### Films with (10-10) faces, with computed mean nearest-neighbour distance and surface energy

Listed below are the mean nearest-neighbour distance and surface energy of 8 films with (10-10) faces. None of the values is taken from experiment: each was calculated with PET-OMat-S, with UPET used for the runs.

| crystal | crystal structure | film | mean nearest-neighbour distance (Å) | surface energy (J/m²) |
|---|---|---|---|---|
| Au(10-10) | hcp | 5.0 Å | 2.84 | 0.6 |
| Sc2AlN3(10-10) | P-3m1 | 8.1 Å | 2.01 | 2.8 |
| Mg2CdO3(10-10) | P-3m1 | 5.4 Å | 1.98 | 2.0 |
| SrCu4As2(10-10) | R-3m | 3.6 Å | 2.47 | 1.0 |
| CuSn(10-10) | NiAs type | 7.3 Å | 2.57 | 0.7 |
| NiCu3Pt2(10-10) | P-3m1 | 9.3 Å | 2.52 | 1.7 |
| Na3LiI4(10-10) | R-3m | 3.9 Å | 2.87 | 0.2 |
| GeSn2C(10-10) | P6_3mc | 6.8 Å | 2.31 | 0.6 |

The surface energy ranges from 0.2 J/m² for Na3LiI4(10-10) to 2.8 J/m² for Sc2AlN3(10-10). On the whole, a larger mean nearest-neighbour distance is accompanied by a lower surface energy, though some exceptions occur. The trend does not hold for NiCu3Pt2(10-10) and GeSn2C(10-10): although NiCu3Pt2(10-10) has the larger mean nearest-neighbour distance of the two (2.52 Å against 2.31 Å), its surface energy of 1.7 J/m² is higher than the 0.6 J/m² of GeSn2C(10-10).